Below are 8 crystals of space group Pm with their shear modulus, longitudinal speed of sound and volume per atom. I computed every value in UPET 0.3.1 at the PET-MAD-S 1.6 level.

| crystal | shear modulus (GPa) | longitudinal speed of sound (km/s) | volume per atom (Å³) |
|---|---|---|---|
| Ba7CaPb16 | 11.9 | 2.189 | 37.4 |
| HfSiC2 | 92.7 | 6.219 | 12.4 |
| Ba4ClF7 | 9.8 | 3.119 | 20.6 |
| Ga4In2As5P | 35.7 | 4.566 | 24.2 |
| Zr2HfTiSi4 | 90.9 | 6.300 | 16.8 |
| Zr3TiPt4Si4 | 83.8 | 5.190 | 16.0 |
| Cs3RbBa4I12 | 5.4 | 2.095 | 49.6 |
| HfTiIr2Si4 | 43.8 | 4.287 | 14.9 |

In this table Zr2HfTiSi4 reaches the highest longitudinal speed of sound, 6.300 km/s, while Cs3RbBa4I12 has the lowest longitudinal speed of sound, 2.095 km/s. On the whole, a higher shear modulus goes with a higher longitudinal speed of sound in this table. Compare Ba7CaPb16 with Ba4ClF7. With 11.9 GPa against 9.8 GPa, Ba7CaPb16 has a higher shear modulus, yet its longitudinal speed of sound of 2.189 km/s is lower than the 3.119 km/s of Ba4ClF7. Of the crystals in the table, 3 contain barium. Their mean longitudinal speed of sound is 2.468 km/s, while the others average 5.312 km/s.